The table lists the densities of states near the Fermi level of 10 crystals with the rock-salt structure, calculated with r2SCAN in GPAW. Before these calculations, the structures were relaxed with PBE, which is a different method. Unlike the other columns, the mean atomic mass was not calculated but taken from the formula.

```
crystal,mean atomic mass (u),DOS within 0.2 eV of the Fermi level (states/eV per atom)
YAs,81.9,0.078
FeSe,67.4,1.432
MnSe,67.0,0.182
ScAs,59.9,0.107
ZrC,51.6,0.133
MnS,43.5,0.265
MnO,35.5,0.071
VN,32.5,0.836
NiH,29.9,0.397
SiC,20.0,0.117
```

The density of states near the Fermi level does not follow the mean atomic mass in any clear way here. Of all crystals listed, FeSe has the highest density of states near the Fermi level (1.432 states/eV per atom), while MnO has the lowest density of states near the Fermi level (0.071 states/eV per atom). The mean atomic mass is almost equal for FeSe (67.4 u) and MnSe (67.0 u), whereas the density of states near the Fermi level is 1.432 states/eV per atom and 0.182 states/eV per atom, respectively.